Using UPET with PET-OMat-S+D3(BJ), the density, formation energy and lattice thermal conductivity at 300 K were calculated for 9 crystals that contain aluminium, and the table below presents them side by side.

```json
[
  {"crystal": "Al5InSb6", "structure": "C222", "density (g/cm³)": 4.520, "formation energy (eV/atom)": -0.05, "lattice thermal conductivity at 300 K (W/(m K))": 15.31},
  {"crystal": "Al3InP4", "structure": "I-42m", "density (g/cm³)": 3.099, "formation energy (eV/atom)": -0.48, "lattice thermal conductivity at 300 K (W/(m K))": 24.88},
  {"crystal": "Al2InP2N", "structure": "Imm2", "density (g/cm³)": 3.734, "formation energy (eV/atom)": -0.55, "lattice thermal conductivity at 300 K (W/(m K))": 25.44},
  {"crystal": "Al5InP6", "structure": "C222", "density (g/cm³)": 2.867, "formation energy (eV/atom)": -0.51, "lattice thermal conductivity at 300 K (W/(m K))": 25.47},
  {"crystal": "AlN", "structure": "NiAs type", "density (g/cm³)": 4.059, "formation energy (eV/atom)": -1.29, "lattice thermal conductivity at 300 K (W/(m K))": 52.27},
  {"crystal": "ScAlN2", "structure": "P3m1", "density (g/cm³)": 3.374, "formation energy (eV/atom)": -1.59, "lattice thermal conductivity at 300 K (W/(m K))": 69.04},
  {"crystal": "ScAlN2", "structure": "R3m", "density (g/cm³)": 3.356, "formation energy (eV/atom)": -1.53, "lattice thermal conductivity at 300 K (W/(m K))": 81.28},
  {"crystal": "Al5GaN6", "structure": "P3m1", "density (g/cm³)": 3.773, "formation energy (eV/atom)": -1.40, "lattice thermal conductivity at 300 K (W/(m K))": 133.33},
  {"crystal": "AlN", "structure": "R3m", "density (g/cm³)": 3.264, "formation energy (eV/atom)": -1.54, "lattice thermal conductivity at 300 K (W/(m K))": 224.07}
]
```

The lattice thermal conductivity at 300 K ranges from 15.31 W/(m K) for Al5InSb6 up to 224.07 W/(m K) for AlN (R3m), so these two crystals mark the lowest and the highest lattice thermal conductivity at 300 K in the table. As a tendency, the crystals whose formation energy is higher show a lower lattice thermal conductivity at 300 K, even if a few do not fit. Compare Al5GaN6 with ScAlN2 (P3m1): Al5GaN6 has the higher formation energy, −1.40 eV/atom against −1.59 eV/atom, while its lattice thermal conductivity at 300 K of 133.33 W/(m K) is higher than the 69.04 W/(m K) of ScAlN2 (P3m1). ScAlN2 (R3m) and AlN (R3m) have nearly the same formation energy, −1.53 eV/atom and −1.54 eV/atom, yet their lattice thermal conductivity at 300 K differs clearly, at 81.28 W/(m K) and 224.07 W/(m K) respectively. If we separate out the 4 crystals that contain indium, their mean lattice thermal conductivity at 300 K is 22.77 W/(m K), while the others average 112.00 W/(m K).